**Elastic constant C33 and elastic constant C11 for crystals that contain nickel**

Below are elastic constant C33 and elastic constant C11 of 8 crystals that contain nickel, all computed with MACE-MPA-0 in MACE.

| crystal | structure | C33 (GPa) | C11 (GPa) |
|---|---|---|---|
| VAlNi2O6 | R3 | 283 | 331 |
| HfVNi6 | P-6m2 | 326 | 309 |
| FeNi6Pt | P4/mmm | 289 | 290 |
| MnCo2Ni2W5 | P4/mmm | 397 | 225 |
| Fe2NiPd | P4/mmm | 275 | 193 |
| Al6NiAg3 | P-3m1 | 142 | 134 |
| NiAg9 | P-6m2 | 147 | 131 |
| BaGaNi2Si | I4mm | 55 | 101 |

Crystals with a higher elastic constant C11 mostly have a higher elastic constant C33 as well. Against this tendency, the elastic constant C11 of VAlNi2O6 exceeds that of MnCo2Ni2W5 (331 GPa against 225 GPa), while its elastic constant C33 is lower: 283 GPa against 397 GPa.